This brief covers 21 crystals that contain gallium. Their band gaps were calculated with HSEsol, run in the unnamed code. Structures come from an earlier relaxation with r2SCAN. The mean atomic mass column follows directly from each formula and was not calculated.

```json
[
  {"crystal": "GaIn3Te4 (I-42m)", "mean atomic mass (u)": 116, "band gap (eV)": 0.3},
  {"crystal": "GaIn2Sb3 (I-4m2)", "mean atomic mass (u)": 111, "band gap (eV)": 0.2},
  {"crystal": "GaIn5As6 (P31m)", "mean atomic mass (u)": 91, "band gap (eV)": 0.4},
  {"crystal": "GaIn2As3 (I-4m2)", "mean atomic mass (u)": 87, "band gap (eV)": 0.4},
  {"crystal": "Ga5Sb3As2 (Imm2)", "mean atomic mass (u)": 86, "band gap (eV)": 0.5},
  {"crystal": "GaRu3Ge2 (P6/mmm)", "mean atomic mass (u)": 86, "band gap (eV)": 0.0},
  {"crystal": "GaRu3Ge2 (P-6m2)", "mean atomic mass (u)": 86, "band gap (eV)": 0.0},
  {"crystal": "Ga4SbAsP2 (R3m)", "mean atomic mass (u)": 67, "band gap (eV)": 0.4},
  {"crystal": "Ga3InAsP3 (Amm2)", "mean atomic mass (u)": 61, "band gap (eV)": 1.6},
  {"crystal": "GaIn5N6 (P31m)", "mean atomic mass (u)": 61, "band gap (eV)": 0.9},
  {"crystal": "GaInAg2O4 (C2/m)", "mean atomic mass (u)": 58, "band gap (eV)": 1.7},
  {"crystal": "Sr2GaOsO6 (Fm-3m)", "mean atomic mass (u)": 53, "band gap (eV)": 1.8},
  {"crystal": "Y2GaInN4 (R-3m)", "mean atomic mass (u)": 52, "band gap (eV)": 2.7},
  {"crystal": "GaB5As6 (Cm)", "mean atomic mass (u)": 48, "band gap (eV)": 1.1},
  {"crystal": "Sc6Ga2O (Fm-3m)", "mean atomic mass (u)": 47, "band gap (eV)": 0.0},
  {"crystal": "GaInCu2O4 (P-3m1)", "mean atomic mass (u)": 47, "band gap (eV)": 1.8},
  {"crystal": "Y2Sc2Ga2InN7 (Imm2)", "mean atomic mass (u)": 44, "band gap (eV)": 2.1},
  {"crystal": "Ca2GaOsO6 (Fm-3m)", "mean atomic mass (u)": 44, "band gap (eV)": 1.8},
  {"crystal": "YSc4GaN6 (Cmmm)", "mean atomic mass (u)": 35, "band gap (eV)": 1.2},
  {"crystal": "AlGa2N3 (C2/m)", "mean atomic mass (u)": 35, "band gap (eV)": 2.2},
  {"crystal": "GaAlN2 (C2/m)", "mean atomic mass (u)": 31, "band gap (eV)": 3.1}
]
```

The 6 crystals that contain nitrogen have a mean band gap of 2.0 eV, against 0.8 eV for the others. The band gap and the mean atomic mass broadly run in opposite directions: crystals with a larger band gap generally have a lower mean atomic mass. Ga5Sb3As2 and Sc6Ga2O run against this: Ga5Sb3As2 has the larger band gap (0.5 eV against 0.0 eV), yet its mean atomic mass is higher, 86 u against 47 u. Y2GaInN4 and YSc4GaN6 also run against the tendency. The band gap of Y2GaInN4 is larger (2.7 eV versus 1.2 eV), but its mean atomic mass is higher than that of YSc4GaN6 (52 u versus 35 u).